# Effective hole mass and band gap across crystals that contain silicon

Here are 8 crystals that contain silicon with their effective hole mass and band gap. The values come from r2SCAN calculations run in VASP 6.6.1. The mean atomic mass is simply taken from each formula and isn't part of the calculated results.

| crystal | structure | hole mass (mₑ) | band gap (eV) | mean atomic mass (u) |
|---|---|---|---|---|
| Si7Ge2Sn | Cm | 0.20 | 0.453 | 46 |
| Be2SiSnAs4 | I-4 | 0.20 | 0.951 | 58 |
| MgSi2SnN4 | Cm | 0.96 | 1.230 | 32 |
| HfSiGeSnO8 | Cmm2 | 1.55 | 2.877 | 44 |
| SiP2O7 | P6_3/m | 1.87 | 7.025 | 20 |
| Si3GeO8 | C2 | 2.40 | 5.553 | 24 |
| TiSiSn2O8 | P3m1 | 3.06 | 3.727 | 37 |
| HfSiSn2O8 | R3m | 3.16 | 3.547 | 48 |

On the whole, effective hole mass goes up with band gap: where the band gap is larger, the effective hole mass tends to be larger too. Compare SiP2O7 and HfSiSn2O8: SiP2O7 has a band gap of 7.025 eV and HfSiSn2O8 one of 3.547 eV, so SiP2O7 has the larger band gap. Its effective hole mass is smaller, though: 1.87 mₑ for SiP2O7, 3.16 mₑ for HfSiSn2O8. 5 of the crystals contain oxygen. Their effective hole mass averages 2.41 mₑ, while the others come to 0.45 mₑ.

Calculations like these don't tell us whether all of these crystals can actually be made. Some of them exist only on paper.